The distance to the site's neighbours and change in volume per atom of point defects in crystals that contain indium, calculated

Calculated values of distance to the site's neighbours and change in volume per atom follow for 10 point defects in crystals that contain indium. Method: PET-MAD-S 1.6. Program: UPET.

```
crystal         crystal structure                                              defect  mean distance to neighbours (Å)  change in volume (%)
Ti3In                    P6_3/mmc                          Ag-doped, cell of 24 atoms                           2.9101                −1.122
LuInAu2                   Heusler                                            12.5% Al                           2.7685                −0.704
Al2In2AsP3                   Pmm2                          Zn-doped, cell of 32 atoms                           2.3987                −0.164
InAlSb2                     P-4m2  12.5% Cd, −2.25% biaxial strain in the (001) plane                           2.7723                 0.040
GaIn3GeTe5                   Imm2                          Bi-doped, cell of 30 atoms                           3.0261                 0.185
LaInCu2                   Heusler                          Pt-doped, cell of 32 atoms                           2.9815                 0.478
GaIn3N4                     P-43m                          Pb-doped, cell of 32 atoms                           2.1999                 0.812
Sc7InN8                      C2/m                           Y-doped, cell of 48 atoms                           2.3285                 1.314
AlGa10InAs2P10                 P1                          Se-doped, cell of 24 atoms                           2.5268                 1.390
Ga2InSb2As                   P3m1                          Pb-doped, cell of 24 atoms                           2.8535                 3.207
```

At the top of the range in change in volume per atom stands Pb-doped Ga2InSb2As, with 3.207 %. At the bottom stands Ag-doped Ti3In, with −1.122 %. No clear pattern links the change in volume per atom to the distance to the site's neighbours among these crystals. Among the crystals, the 4 that contain gallium average 1.398 % in change in volume per atom. The others average −0.026 %.